# Notes on maximum shift of a host atom, defect formation energy and outward shift of the neighbours in point defects in crystals that contain antimony

Below are 9 point defects in crystals that contain antimony with their maximum shift of a host atom, defect formation energy and outward shift of the neighbours. All values were calculated in VASP 6.6.1 at the r2SCAN level.

| crystal | crystal structure | defect | max. shift of a host atom (Å) | defect formation energy (eV) | mean outward shift of neighbours (Å) |
|---|---|---|---|---|---|
| LaAgSb2 | P4/nmm | Sb vacancy (4-fold site), cell of 31 atoms | 0.215 | 2.09 | -0.21 |
| Al3InSb2AsP | Pmm2 | Al-on-In antisite, cell of 32 atoms | 0.138 | -0.34 | -0.14 |
| Na2Sb4O11 | R-3c | O vacancy (site 3 of 3), cell of 33 atoms | 0.538 | 3.68 | -0.12 |
| In3SbAs2 | Cm | As-on-Sb antisite (site 2 of 2), cell of 24 atoms | 0.166 | -0.36 | -0.12 |
| Al5InSb3As3 | P3m1 | Al-on-Sb antisite (site 3 of 3), cell of 36 atoms | 0.120 | 2.65 | -0.07 |
| Ga2In2SbAs3 | R3m | As-on-In antisite (next to 3 As and 1 Sb), cell of 32 atoms | 0.033 | 1.89 | -0.01 |
| La4BiSb3 | Pm-3m | La vacancy (next to 6 Sb), cell of 31 atoms | 0.051 | 6.13 | 0.05 |
| KNaNbSbO6 | F-43m | Na-on-Nb antisite, cell of 40 atoms | 0.345 | 13.50 | 0.10 |
| Al8SbAs7 | Pm | Al-on-As antisite (site 6 of 7), cell of 32 atoms | 0.163 | 4.06 | 0.10 |

Range of defect formation energy: from -0.36 eV for the As-on-Sb antisite in In3SbAs2 up to 13.50 eV for the Na-on-Nb antisite in KNaNbSbO6. There is a general tendency here for a higher defect formation energy to go with a larger outward shift of the neighbours. Compare the Sb vacancy in LaAgSb2 with the As-on-Sb antisite in In3SbAs2: the Sb vacancy in LaAgSb2 has the higher defect formation energy (2.09 eV against -0.36 eV) but the smaller outward shift of the neighbours (-0.21 Å against -0.12 Å). The O vacancy in Na2Sb4O11 and the As-on-In antisite in Ga2In2SbAs3 likewise break the pattern. Although the defect formation energy of the O vacancy in Na2Sb4O11 is higher (3.68 eV against 1.89 eV), its outward shift of the neighbours is smaller (-0.12 Å against -0.01 Å). Neutral defects only, with energies taken relative to the pure elements as the source and sink of atoms.